**Results for point defects in crystals that contain oxygen: maximum gap near the Fermi level and distance to the site's neighbours**

For 7 point defects in crystals that contain oxygen, the maximum gap near the Fermi level and distance to the site's neighbours given here were obtained from calculations with PBEsol, performed in VASP.

\begin{tabular}{lrrrr}
\hline
crystal & crystal structure & defect & max. gap near the Fermi level (eV) & mean distance to neighbours (Å) \\
\hline
MgSnO3 & R-3 & Cd-doped, cell of 40 atoms & 2.3 & 2.28 \\
GeO2 & P3\_221 & 16.7\% Bi & 2.2 & 2.13 \\
Ga3InO6 & R3 & 8.33\% Zn & 1.9 & 2.07 \\
GeSnO4 & P-42\_1m & In-doped, cell of 24 atoms & 1.1 & 2.12 \\
ZnSnO3 & R-3 & 25\% In & 0.9 & 2.22 \\
ZnO & wurtzite & Ca-doped, cell of 36 atoms & 0.9 & 2.19 \\
K5NaSb2O8 & P2 & 6.25\% N & 0.8 & 2.19 \\
\hline
\end{tabular}

Among the crystals in the table, Cd-doped MgSnO3 has the largest maximum gap near the Fermi level, at 2.3 eV, and K5NaSb2O8 with 6.25% N has the smallest maximum gap near the Fermi level, at 0.8 eV. No evident connection between the maximum gap near the Fermi level and the distance to the site's neighbours can be discerned in these data.